Crystals of space group P-6 compared by volume per atom and density

We calculated the volume per atom and density of 7 crystals of space group P-6. The method was PBEsol, and the runs were done in VASP.

```
crystal      volume per atom (Å³)  density (g/cm³)
Pt6SiGe2                     15.0           16.574
TaWMoP3                      14.6           10.473
Ti3Ir3Si2Ge                  14.5           10.815
Ge3Sn3N8                     14.2            5.733
Ru6SiGe2                     13.8           10.393
Mn3Co3AsP2                   11.3            7.809
NbMo2N3                      10.8            8.361
```

In the table, Pt6SiGe2 has the highest density. That value is 16.574 g/cm³. At the other end sits Ge3Sn3N8, with 5.733 g/cm³. The density and the volume per atom tend to move together. A higher density usually comes with a larger volume per atom. There can be exceptions. NbMo2N3 and Ge3Sn3N8 break the pattern. The density of NbMo2N3 is higher: 8.361 g/cm³ against 5.733 g/cm³. But its volume per atom is smaller: 10.8 Å³ against 14.2 Å³. The density follows from two numbers. One is the mean atomic mass, in u. The other is the volume per atom, in Å³. Their ratio times 1.6605 gives g/cm³. Take the 3 crystals that contain silicon as one group. Their density averages 12.594 g/cm³. Everything else averages 8.094 g/cm³.

One caveat: these calculations say nothing about whether each crystal can be made. Some are only known on paper.